**Computed values of bulk modulus and elastic constant C33 for crystals of four elements**

For 12 crystals of four elements, the bulk modulus and elastic constant C33 were calculated with MACE-MPA-0, using MACE 0.3.16, and are given below.

| crystal | structure | bulk modulus (GPa) | C33 (GPa) |
|---|---|---|---|
| Na3TaH6O7 | R3 | 35 | 86.9 |
| LiGaSeS | P3m1 | 55 | 94.0 |
| MgZn5TeS5 | P3m1 | 57 | 117.9 |
| LaAgBiSb | P4/nmm | 60 | 71.1 |
| Na2LiSbO4 | P-6m2 | 61 | 88.6 |
| KLaHfO4 | P4/nmm | 78 | 114.6 |
| CaNiCuP2 | I-4m2 | 88 | 131.4 |
| CdCoNiGe | P4mm | 131 | 176.5 |
| CsYHf2O6 | P4/mmm | 165 | 348.9 |
| Zr8Al2C3N3 | P-3m1 | 170 | 282.9 |
| Sr2TiIrO6 | P4/mmm | 171 | 278.0 |
| TaNbCN | P4/mmm | 335 | 491.3 |

The calculated elastic constant C33 was highest for TaNbCN (491.3 GPa) and lowest for LaAgBiSb (71.1 GPa). Crystals with a higher elastic constant C33 mostly had a higher bulk modulus as well. The tendency did not hold for LiGaSeS and LaAgBiSb. LiGaSeS had an elastic constant C33 of 94.0 GPa and a bulk modulus of 55 GPa, while LaAgBiSb had 71.1 GPa and 60 GPa, so the higher elastic constant C33 came with the lower bulk modulus.

Some of these crystals exist only on paper, and calculations of this kind could not show whether all of them can be made.